In this section we turn to 7 sheets that contain arsenic, whose interlayer binding energy, layer spacing and mean nearest-neighbour distance were calculated with PBE+D3(BJ) using VASP and are set out in the table below.

| crystal | form | binding energy of the two layers (J/m²) | layer spacing (Å) | mean nearest-neighbour distance (Å) |
|---|---|---|---|---|
| Zn2AsBr | parallel, Br over Zn | 0.2870 | 6.81 | 2.446 |
| VAsBr | turned 180°, As over a hollow | 0.5752 | 6.16 | 2.506 |
| Cd2AsBr | turned 180°, Cd over Cd | 0.1890 | 7.50 | 2.648 |
| Cd2AsI | parallel, I over As | 0.1936 | 7.89 | 2.689 |
| ZrAsBr | parallel, As over As | 0.3653 | 6.24 | 2.690 |
| SbAsTeSe2 | parallel, Se over As | 0.3679 | 9.77 | 2.772 |
| BiAsTeSe2 | turned 180°, Te over Bi | 0.4119 | 9.67 | 2.834 |

The mean nearest-neighbour distances range from 2.446 Å for Zn2AsBr up to 2.834 Å for BiAsTeSe2. Comparing the layer spacing with the mean nearest-neighbour distance, one finds that the two mostly rise together, a larger layer spacing going with a larger mean nearest-neighbour distance in most of the table. Compare Cd2AsBr and ZrAsBr. Although the layer spacing of Cd2AsBr is larger (7.50 Å against 6.24 Å), its mean nearest-neighbour distance (2.648 Å) is smaller than the 2.690 Å of ZrAsBr.